Calculated change in volume per atom and substitution energy of gallium-doped crystals that contain silicon

The entries of the following table give the change in volume per atom and substitution energy of 11 gallium-doped crystals that contain silicon, as computed with HSE06 in the unnamed code.

```
crystal     crystal structure                      defect  change in volume (%)  substitution energy (eV)
YSi2                 I4_1/amd  Ga-doped, cell of 54 atoms                 0.198                      -0.4
Hf3Si2                 P4/mbm  Ga-doped, cell of 30 atoms                 0.394                       0.9
HfSi2                    Cmcm  Ga-doped, cell of 30 atoms                 0.432                      -0.1
Hf5Si3               P6_3/mcm  Ga-doped, cell of 32 atoms                 0.490                       0.7
Zr5Si3               P6_3/mcm  Ga-doped, cell of 32 atoms                 0.501                       0.8
Nb5Si3               P6_3/mcm  Ga-doped, cell of 32 atoms                 0.544                       0.7
Ti10Si3Ge3              P-62m  Ga-doped, cell of 32 atoms                 0.582                       0.9
Mo5Si3                 I4/mcm  Ga-doped, cell of 32 atoms                 0.594                       0.8
CdAg2SiS4              Pmn2_1  Ga-doped, cell of 32 atoms                 0.625                       1.3
Mg2SiO4                 P-3m1  Ga-doped, cell of 42 atoms                 1.240                       6.4
ZrSiO4               I4_1/amd  Ga-doped, cell of 36 atoms                 1.993                       7.0
```

In these crystals, a larger change in volume per atom generally goes along with a higher substitution energy. Comparing Ga-doped Nb5Si3 with Ga-doped Hf3Si2 shows a departure from the tendency: Ga-doped Nb5Si3 has the larger change in volume per atom (0.544 % versus 0.394 %) but the lower substitution energy (0.7 eV versus 0.9 eV).

Here the defects carry no charge, and each energy refers to exchange of atoms with the pure elements.